### Calculated surface energy and mean nearest-neighbour distance: films with (10-10) faces that contain arsenic

For 9 films with (10-10) faces that contain arsenic, we calculated the surface energy and mean nearest-neighbour distance with MACE-MPA-0, using MACE 0.3.16. The results are collected in the table.

| crystal | crystal structure | film | surface energy (J/m²) | mean nearest-neighbour distance (Å) |
|---|---|---|---|---|
| In3Sb2As(10-10) | P-3m1 | 10.6 Å | 0.396 | 2.859 |
| In6Sb3AsP2(10-10) | P31m | 6.7 Å | 0.363 | 2.627 |
| TiTl2As2S6(10-10) | P-3 | 11.4 Å | 0.208 | 2.408 |
| AlGaInAs3(10-10) | P6_3mc | 7.1 Å | 0.469 | 2.497 |
| InAs(10-10) | wurtzite | 11.3 Å | 0.439 | 2.646 |
| NiAs(10-10) | NiAs type | 15.6 Å | 0.791 | 2.427 |
| NaSrAs(10-10) | P-62m | 20.2 Å | 0.655 | 3.049 |
| Al5GaAs6(10-10) | P31m | 18.2 Å | 0.605 | 2.459 |
| Hf3As2S3(10-10) | P-62m | 12.3 Å | 1.369 | 2.479 |

The largest mean nearest-neighbour distance in the table belongs to NaSrAs(10-10) and the smallest mean nearest-neighbour distance to TiTl2As2S6(10-10). The surface energy and the mean nearest-neighbour distance vary here without any evident relation to each other.